### Crystals that contain oxygen: effective electron mass and band gap

Calculations with AM05 in VASP gave the effective electron mass and band gap of 11 crystals that contain oxygen shown in the table. Crystal structures were relaxed with r2SCAN before these calculations. Band gaps from AM05 generally underestimate measured values.

```
crystal             electron mass (mₑ)  band gap (eV)
ScAlO3 (R3c)                       2.6          4.682
BaCaHf2O6 (P4/mmm)                 0.5          3.598
TiO2 (P3_121)                      1.2          3.388
BaCaZr2O6 (P4/mmm)                 0.5          3.207
Zr2TiPb3O9 (Amm2)                  1.8          2.632
CaAlNO (Pmc2_1)                    0.4          1.889
Mg2Zn5CdO8 (P1)                    0.2          1.116
SrAl2SnO6 (I-42m)                  0.3          0.953
CaBi2O6 (Pmn2_1)                   1.0          0.583
Mg2ZnCd5O8 (Cm)                    0.1          0.555
MgCd3O4 (Cmc2_1)                   0.1          0.521
```

Mean effective electron mass: 0.1 mₑ for the 3 crystals that contain cadmium, 1.0 mₑ for the rest. The data show a general tendency for effective electron mass to increase as band gap increases. BaCaHf2O6 and Zr2TiPb3O9 do not follow this tendency. The band gap of BaCaHf2O6 is larger (3.598 eV vs. 2.632 eV), yet its effective electron mass is smaller than that of Zr2TiPb3O9 (0.5 mₑ vs. 1.8 mₑ).